Results of a calculation of effective electron mass and maximum zone-centre phonon frequency without LO shift for crystals that contain chlorine

The table below lists the effective electron mass and maximum zone-centre phonon frequency without LO shift of 9 crystals that contain chlorine, all of which were calculated with r2SCAN in GPAW 26.7.0.

```json
[
  {"crystal": "Sc3C2Cl", "structure": "P-3m1", "electron mass (mₑ)": 0.47, "max. phonon at Γ, no LO shift (cm⁻¹)": 627.3},
  {"crystal": "Rb2SnCl6", "structure": "Fm-3m", "electron mass (mₑ)": 0.52, "max. phonon at Γ, no LO shift (cm⁻¹)": 309.1},
  {"crystal": "Cs2SnCl6", "structure": "Fm-3m", "electron mass (mₑ)": 0.61, "max. phonon at Γ, no LO shift (cm⁻¹)": 298.5},
  {"crystal": "Ba2TlPCl2", "structure": "P-6m2", "electron mass (mₑ)": 0.44, "max. phonon at Γ, no LO shift (cm⁻¹)": 250.0},
  {"crystal": "CsCdCl3", "structure": "cubic perovskite", "electron mass (mₑ)": 0.27, "max. phonon at Γ, no LO shift (cm⁻¹)": 233.2},
  {"crystal": "Cu4ICl3", "structure": "P-43m", "electron mass (mₑ)": 0.26, "max. phonon at Γ, no LO shift (cm⁻¹)": 226.1},
  {"crystal": "NaCl", "structure": "rock salt", "electron mass (mₑ)": 0.41, "max. phonon at Γ, no LO shift (cm⁻¹)": 181.6},
  {"crystal": "CuCl", "structure": "zinc blende", "electron mass (mₑ)": 0.27, "max. phonon at Γ, no LO shift (cm⁻¹)": 163.1},
  {"crystal": "CsCl", "structure": "rock salt", "electron mass (mₑ)": 0.42, "max. phonon at Γ, no LO shift (cm⁻¹)": 101.4}
]
```

The maximum zone-centre phonon frequency without LO shift of Sc3C2Cl, 627.3 cm⁻¹, is the highest in the set, whereas that of CsCl, 101.4 cm⁻¹, is the lowest. As a rule, though not without exceptions, the crystals with a larger effective electron mass are also those with a higher maximum zone-centre phonon frequency without LO shift. One pair that departs from this trend is CsCl and Cu4ICl3. Although the effective electron mass of CsCl is larger (0.42 mₑ compared with 0.26 mₑ), its maximum zone-centre phonon frequency without LO shift of 101.4 cm⁻¹ is lower than the 226.1 cm⁻¹ found for Cu4ICl3.